This table gives calculated mean nearest-neighbour distance, electron affinity and ionisation energy for 11 single layers. The method is PBEsol, and the calculations were done in Quantum ESPRESSO.

\begin{tabular}{lrrr}
\hline
crystal & mean nearest-neighbour distance (Å) & electron affinity (eV) & ionisation energy (eV) \\
\hline
HfSnS4 & 2.538 & 6.28 & 6.532 \\
WMoO4 & 2.023 & 5.32 & 6.506 \\
AgBr & 2.726 & 4.53 & 6.325 \\
V2MoS6 & 2.327 & 5.86 & 5.906 \\
Sc2Sn2S5 & 2.658 & 5.55 & 5.573 \\
In2TeS & 2.676 & 3.66 & 5.261 \\
Mo2TeSe3 & 2.546 & 3.71 & 5.165 \\
MoTeSe & 2.615 & 3.68 & 5.016 \\
AlBSb2 & 2.250 & 4.22 & 4.877 \\
Nb4SiTe4 & 2.677 & 4.74 & 4.797 \\
Tl2S & 2.871 & 3.48 & 4.756 \\
\hline
\end{tabular}

The electron affinity is largest for HfSnS4, at 6.28 eV, and smallest for Tl2S, at 3.48 eV. As a rule here, the electron affinity is larger in crystals whose ionisation energy is higher.

In2TeS and Nb4SiTe4 go against this. Although In2TeS has the higher ionisation energy of the two (5.261 eV and 4.797 eV), its electron affinity of 3.66 eV is smaller than the 4.74 eV of Nb4SiTe4. WMoO4 and V2MoS6 also go against the tendency. WMoO4 has the higher ionisation energy (6.506 eV against 5.906 eV), yet its electron affinity is smaller than that of V2MoS6: 5.32 eV against 5.86 eV. The ionisation energy of Nb4SiTe4 is 4.797 eV, close to the 4.756 eV of Tl2S. The electron affinity, however, is 4.74 eV for Nb4SiTe4 and 3.48 eV for Tl2S.